We report the calculated mean nearest-neighbour distance and surface energy of 7 films that contain germanium. All values come from SevenNet-0 runs in SevenNet.

```
crystal          crystal structure    film  mean nearest-neighbour distance (Å)  surface energy (J/m²)
NiPdGe2(100)                Pmn2_1   3.5 Å                               2.4107                    0.9
GeSnO4(001)                 P2_1/c   9.8 Å                               1.9004                    1.1
NiPtGe2(100)                Pmn2_1   7.3 Å                               2.4032                    0.9
MgGeP2(110)                  I-42d   8.2 Å                               2.3657                    0.7
CaNiGe(100)                 P4/nmm  12.4 Å                               2.5610                    0.7
CoGe(001)                    P2_13   9.3 Å                               2.3634                    1.0
Ag2HgGeSe4(100)              I-42m   8.8 Å                               2.4749                    0.3
```

The largest mean nearest-neighbour distance belongs to CaNiGe(100) (2.5610 Å), the smallest to GeSnO4(001) (1.9004 Å). A larger mean nearest-neighbour distance mostly goes with a lower surface energy. The trend does not hold for NiPdGe2(100) and MgGeP2(110). Although the mean nearest-neighbour distance of NiPdGe2(100) is larger (2.4107 Å versus 2.3657 Å), its surface energy, 0.9 J/m², is higher than that of MgGeP2(110), 0.7 J/m².